### Calculated formation energy and mean nearest-neighbour distance for crystals that contain copper

The table below lists the formation energy and mean nearest-neighbour distance of 12 crystals that contain copper, all calculated with PET-OMat-S in UPET 0.3.1.

```
crystal	structure	formation energy (eV/atom)	mean nearest-neighbour distance (Å)
ZnCu2SiS4	Pmn2_1	-0.56	2.216
YCu	Pnma	-0.27	2.789
CoNi2Cu4Pt	P4mm	0.07	2.471
CuAuBr2	P3m1	-0.15	2.461
ZnCuIN	R3m	0.42	2.305
TlCu2Se2	I4/mmm	-0.25	2.664
Al5FeCu4	C2/m	-0.20	2.449
CuAg	CsCl type	0.11	2.679
Ga6CuIr	P-6m2	-0.09	2.577
YAlCu	P-62m	-0.46	2.735
Al7Cu2Ru5	P4/mmm	-0.57	2.577
Cu2GeAsP	P4mm	0.16	2.497
```

No crystal in the table exceeds ZnCuIN in formation energy, which reaches 0.42 eV/atom there, and none falls below Al7Cu2Ru5, at −0.57 eV/atom. Between the mean nearest-neighbour distance and the formation energy there is no clear relation in this table. Averaged over the 3 crystals that contain aluminium, the formation energy comes to −0.41 eV/atom. For the remaining crystals the mean is −0.06 eV/atom.